The surface energy and band gap of 10 films with (11-20) faces were computed at the PBE level with VASP. The table below gives the results.

| crystal | crystal structure | film | surface energy (J/m²) | band gap (eV) |
|---|---|---|---|---|
| Zn2CdTe3(11-20) | P3m1 | 4.5 Å | 0.160 | 2.15 |
| Ti2GaAs3(11-20) | P-6m2 | 3.6 Å | 0.692 | 0.00 |
| Sn2SbCl(11-20) | R-3m | 6.7 Å | 0.398 | 0.00 |
| TaW2MoN4(11-20) | P3m1 | 5.7 Å | 2.314 | 0.00 |
| PdTe(11-20) | NiAs type | 6.3 Å | 0.441 | 0.00 |
| Zn3Se2S(11-20) | P3m1 | 6.0 Å | 0.354 | 2.07 |
| Al2PN(11-20) | R3m | 3.5 Å | 0.385 | 2.62 |
| LaScH4(11-20) | R-3m | 5.5 Å | 0.788 | 0.00 |
| Nb2WCN2(11-20) | P3m1 | 8.8 Å | 3.022 | 0.00 |
| CoCu(11-20) | R-3m | 5.0 Å | 1.933 | 0.00 |

The highest surface energy in the table belonged to Nb2WCN2(11-20) (3.022 J/m²), the lowest to Zn2CdTe3(11-20) (0.160 J/m²). In general, the surface energy was lower where the band gap was larger. Al2PN(11-20) and Zn2CdTe3(11-20) went against this tendency. Al2PN(11-20) had the larger band gap (2.62 eV against 2.15 eV), yet its surface energy (0.385 J/m²) was higher than that of Zn2CdTe3(11-20) (0.160 J/m²). Averaged over the 3 crystals that contain nitrogen, the surface energy was 1.907 J/m², against 0.681 J/m² for the rest.